Table of volume per atom and band gap for crystals that contain cadmium

Calculated quantities: volume per atom and band gap. Set: 7 crystals that contain cadmium. Method: PBE. Program: unnamed code.

```
crystal    structure  volume per atom (Å³)  band gap (eV)
CdS           P6/mmm                 33.46            0.0
Cd3TeO2         R-3m                 30.93            0.5
CdS             P3m1                 26.03            1.1
MgCdSe2         R-3m                 22.33            0.6
Mg3Cd2Se5       R-3m                 22.02            0.5
Cd2BiO2       P4/mmm                 21.56            0.0
Zn2CdO3       P6_3mc                 13.71            0.2
```

Sorting the entries by band gap does not produce any recognizable order in volume per atom.